# On the volume per atom and density of states near the Fermi level of crystals that contain antimony

The table below collects the volume per atom and density of states near the Fermi level of 6 crystals that contain antimony, all of which were calculated with PBE in VASP 6.6.1.

```
crystal,structure,volume per atom (Å³),DOS within 0.2 eV of the Fermi level (states/eV per atom)
BaMgBi2Sb2,Cm,34.1,0.42
SrZrGaSb,Amm2,27.6,0.65
SrCu2Sb2,P-3m1,25.2,0.48
Al2InSb2N,I-4m2,23.1,0.36
AlSbAsN,R3m,21.0,0.06
InPt6Sb,P4/mmm,16.8,0.37
```

As a rough tendency, rather than a strict rule, the density of states near the Fermi level is higher for those crystals whose volume per atom is larger. The comparison between BaMgBi2Sb2 and SrZrGaSb does not fit this picture. The volume per atom of BaMgBi2Sb2 is 34.1 Å³, larger than the 27.6 Å³ of SrZrGaSb, but the density of states near the Fermi level of BaMgBi2Sb2 is lower, at 0.42 states/eV per atom compared with 0.65 states/eV per atom. Within this set, BaMgBi2Sb2 has the largest volume per atom, at 34.1 Å³, whereas InPt6Sb has the smallest volume per atom, at 16.8 Å³. Volumes calculated with PBE tend to be slightly larger than measured ones, which makes the resulting densities slightly too low. It should be kept in mind that such calculations do not establish whether every one of these crystals can be synthesised, and some are known only as hypothetical structures.